Below are 8 films with (010) faces with their minimum direct gap, electron affinity and ionisation energy. The values come from LDA calculations in SIESTA. The geometries used here come from relaxations with HSE06.

| crystal | crystal structure | film | minimum direct gap (eV) | electron affinity (eV) | ionisation energy (eV) |
|---|---|---|---|---|---|
| SnPb4TeSe4(010) | R3m | 8.7 Å | 1.0 | 3.760 | 4.68 |
| Li3AlGa2O6(010) | Cm | 9.2 Å | 1.9 | 4.391 | 6.27 |
| Mg2CdSe3(010) | Cc | 12.7 Å | 2.1 | 4.226 | 6.35 |
| CaAl2O4(010) | P2_1/m | 3.8 Å | 4.2 | 1.684 | 5.68 |
| Al2BAs3(010) | Imm2 | 17.1 Å | 0.8 | 4.204 | 4.78 |
| Ga2O3(010) | Pbcn | 10.0 Å | 1.0 | 5.947 | 6.92 |
| SrN6(010) | Fddd | 11.5 Å | 3.6 | 2.501 | 5.95 |
| SrCa4O5(010) | C2/m | 5.1 Å | 1.5 | 1.429 | 2.89 |

On the whole, the ionisation energy is higher where the electron affinity is larger. SnPb4TeSe4(010) and CaAl2O4(010) go against this: SnPb4TeSe4(010) has the larger electron affinity (3.760 eV against 1.684 eV), yet its ionisation energy is lower (4.68 eV against 5.68 eV). The tendency also fails for Al2BAs3(010) and SrN6(010). Although Al2BAs3(010) has the larger electron affinity of the two (4.204 eV, against 2.501 eV for SrN6(010)), its ionisation energy is lower: 4.78 eV as opposed to 5.95 eV.